Density and mean nearest-neighbour distance across a set of crystals of space group Cmmm

The entries of the following table give the density and mean nearest-neighbour distance of 11 crystals of space group Cmmm, as computed with PBE in VASP 6.6.1. Of the quantities in the table, the mean atomic mass is the one that follows from the formula rather than from a calculation. With PBE, volumes are usually a little too large compared with measurement, and densities correspondingly a little too low.

\begin{tabular}{lrrr}
\hline
crystal & density (g/cm³) & mean nearest-neighbour distance (Å) & mean atomic mass (u) \\
\hline
BaLaAl8 & 3.629 & 2.8046 & 49.21 \\
NaLiNb2O6 & 4.364 & 2.0816 & 31.17 \\
SrLiNb2O6 & 4.938 & 2.1283 & 37.64 \\
SnSiO4 & 5.708 & 1.8539 & 35.13 \\
MgIn2Sn & 5.992 & 3.2445 & 93.16 \\
CuGe3Te4 & 6.535 & 2.8903 & 98.98 \\
HfSn3O8 & 7.243 & 2.0914 & 55.22 \\
MnFe7 & 8.192 & 2.4416 & 55.73 \\
Ta3VO8 & 8.502 & 2.0162 & 60.15 \\
SrPd3Pt2 & 11.616 & 2.7826 & 132.84 \\
Fe2Ni3Pt3 & 13.784 & 2.5998 & 109.13 \\
\hline
\end{tabular}

The density ranges from 3.629 g/cm³ for BaLaAl8 to 13.784 g/cm³ for Fe2Ni3Pt3. The density and the mean atomic mass broadly rise together. Where the density is higher, the mean atomic mass is usually higher too.

The trend does not hold for every pair. For SnSiO4 the density is 5.708 g/cm³, higher than the 3.629 g/cm³ of BaLaAl8, but the mean atomic mass of SnSiO4 is 35.13 u, which is lower than the 49.21 u found for BaLaAl8. Why is BaLaAl8 less dense than SnSiO4, when its atoms are heavier? The explanation lies in the volumes: each atom of BaLaAl8 occupies 22.52 Å³, each atom of SnSiO4 only 10.22 Å³, and since density is mean atomic mass over volume per atom, this difference decides the outcome.